### Calculated formation energy and transverse speed of sound for crystals that contain lanthanum

For 7 crystals that contain lanthanum, the formation energy and transverse speed of sound were calculated with PBE using Quantum ESPRESSO, and the results are given below.

```
crystal   structure  formation energy (eV/atom)  transverse speed of sound (km/s)
La2Se2S       P-6m2                     -1.8095                             1.536
NaLaBiI      P4/mmm                     -1.0841                             1.715
LaS       rock salt                     -2.1795                             2.705
LaPb3    Cu3Au type                     -0.4481                             1.428
La4PS3        Pm-3m                     -2.0609                             2.819
LaHg      CsCl type                     -0.5017                             1.298
LaBi      rock salt                     -1.0688                             1.839
```

LaPb3 has the highest formation energy in the table, -0.4481 eV/atom, and LaS has the lowest, -2.1795 eV/atom. Crystals with a higher transverse speed of sound mostly have a lower formation energy. An exception is LaBi, whose transverse speed of sound of 1.839 km/s is higher than that of La2Se2S (1.536 km/s), while its formation energy, -1.0688 eV/atom, is higher than that of La2Se2S, -1.8095 eV/atom. For the 3 crystals that contain sulfur, the mean formation energy comes to -2.0166 eV/atom. The remaining crystals have a mean of -0.7757 eV/atom.